The volumes per atom given here for 12 crystals that contain lanthanum are results of LDA calculations run in VASP. The mean atomic mass is given by the composition and needs no calculation.

| crystal | structure | mean atomic mass (u) | volume per atom (Å³) |
|---|---|---|---|
| LaAuSb2 | P4/nmm | 144.8 | 24.8 |
| LaAgSb2 | P4/nmm | 122.6 | 25.0 |
| LaZn | CsCl type | 102.1 | 24.3 |
| La2I3Cl3 | Amm2 | 95.6 | 29.6 |
| LaRu3SiGe | P6_3/mmc | 90.5 | 16.5 |
| LaBe | CsCl type | 74.0 | 21.7 |
| LaAgSO | P3m1 | 73.7 | 20.8 |
| LaLuO3 | Pnma | 72.4 | 13.8 |
| La2TiBiO6 | P4/mmm | 63.1 | 14.2 |
| LaAl2BiO6 | I-42m | 49.8 | 10.5 |
| LaTiO3 | Pnma | 47.0 | 11.7 |
| LaLuAl2O6 | P-3m1 | 46.4 | 11.9 |

The values of volume per atom span from 29.6 Å³ for La2I3Cl3 down to 10.5 Å³ for LaAl2BiO6. In general, the volume per atom is larger where the mean atomic mass is higher. The tendency does not hold for LaAuSb2 and La2I3Cl3. Although LaAuSb2 has a higher mean atomic mass, 144.8 u against 95.6 u, its volume per atom of 24.8 Å³ is smaller than the 29.6 Å³ of La2I3Cl3.